## Density, electron mean free path at 300 K and phonon-limited resistivity at 300 K in crystals that contain nitrogen

This table gives calculated density, electron mean free path at 300 K and phonon-limited resistivity at 300 K of 11 crystals that contain nitrogen. The calculations were done with r2SCAN in the unnamed plane-wave code. The mean atomic masses were not computed but derived from the formulas.

| crystal | structure | mean atomic mass (u) | density (g/cm³) | electron mean free path at 300 K (nm) | resistivity from phonons at 300 K (μΩ cm) |
|---|---|---|---|---|---|
| Ti2CN | P4/mmm | 30 | 5.170 | 6.60 | 15.68 |
| Nb2V2CN3 | P3m1 | 43 | 7.179 | 2.33 | 67.12 |
| HfTi2VN4 | Pmm2 | 48 | 8.057 | 2.52 | 54.76 |
| TiNb3N4 | Pmm2 | 48 | 7.656 | 4.57 | 35.74 |
| Nb3VN4 | Pmm2 | 48 | 7.882 | 11.90 | 23.35 |
| Zr2CN | Pnnm | 52 | 6.882 | 4.37 | 39.37 |
| Sc3InN | Pm-3m | 53 | 4.953 | 9.80 | 21.49 |
| TiMo2N | P4/nmm | 63 | 8.252 | 4.97 | 36.50 |
| Zr2Ta2VN5 | P-6m2 | 67 | 10.116 | 4.21 | 47.76 |
| Nb2W2CN3 | P3m1 | 76 | 11.949 | 6.55 | 19.64 |
| WN | Cm | 99 | 15.088 | 17.89 | 26.01 |

The phonon-limited resistivity at 300 K ranges from 15.68 μΩ cm for Ti2CN to 67.12 μΩ cm for Nb2V2CN3. Most crystals with a longer electron mean free path at 300 K have a lower phonon-limited resistivity at 300 K, with some exceptions. Compare WN and Ti2CN. With 17.89 nm, the electron mean free path at 300 K of WN is longer than the 6.60 nm of Ti2CN, yet its phonon-limited resistivity at 300 K, 26.01 μΩ cm, is higher than 15.68 μΩ cm.